## Crystals of space group P2/m that contain sulfur, band gaps

This table lists the band gaps of 9 crystals of space group P2/m that contain sulfur, which I calculated with r2SCAN in the unnamed plane-wave code. The structures used here had already been relaxed with rVV10. The mean atomic mass is not a result of the calculations. It follows directly from each formula.

| crystal | mean atomic mass (u) | band gap (eV) |
|---|---|---|
| CrPtS4 | 62.55 | 0.000 |
| TiPtSe2S2 | 77.50 | 0.388 |
| PtGeSe2S2 | 81.63 | 0.465 |
| IrOsS4 | 85.11 | 0.000 |
| ZrPt3Se4S4 | 93.38 | 0.279 |
| NbPt3Se4S4 | 93.52 | 0.000 |
| Pt3SnSe4S4 | 95.67 | 0.315 |
| HfPtSe2S2 | 99.27 | 0.697 |
| PtWSe2S2 | 100.16 | 0.000 |

Although HfPtSe2S2 (99.27 u) and PtWSe2S2 (100.16 u) are close in mean atomic mass, their band gap differs clearly, with 0.697 eV for HfPtSe2S2 against 0.000 eV for PtWSe2S2. The mean atomic mass and the band gap appear unrelated in this set of crystals.